Computed transverse speed of sound, refractive index and elastic constant C13 for a set of crystals of space group P3m1

Using VASP with PBEsol, we calculated the transverse speed of sound, refractive index and elastic constant C13 of 12 crystals of space group P3m1. The table summarizes the values.

| crystal | transverse speed of sound (km/s) | long-wavelength refractive index | C13 (GPa) |
|---|---|---|---|
| MgBeO2 | 4.32 | 1.77 | 102 |
| YScN2 | 3.39 | 2.69 | 97 |
| InSiCN | 4.21 | 2.70 | 80 |
| LaYS3 | 2.03 | 2.73 | 56 |
| Zn2BeCd3S6 | 2.31 | 2.47 | 48 |
| Zn3BeS4 | 3.13 | 2.41 | 48 |
| CdZnS2 | 2.25 | 2.49 | 47 |
| Zn2CdS3 | 2.43 | 2.50 | 47 |
| Al2GaP3 | 4.04 | 3.01 | 45 |
| MgCd2S3 | 2.11 | 2.34 | 43 |
| Mg3Cd3SeS5 | 2.15 | 2.28 | 41 |
| AlInP2 | 3.16 | 3.06 | 41 |

There is no clear connection between the refractive index and the transverse speed of sound of these crystals. Two crystals with nearly equal refractive index are YScN2 (2.69) and LaYS3 (2.73). Their transverse speed of sound still differs clearly: 3.39 km/s for YScN2, 2.03 km/s for LaYS3.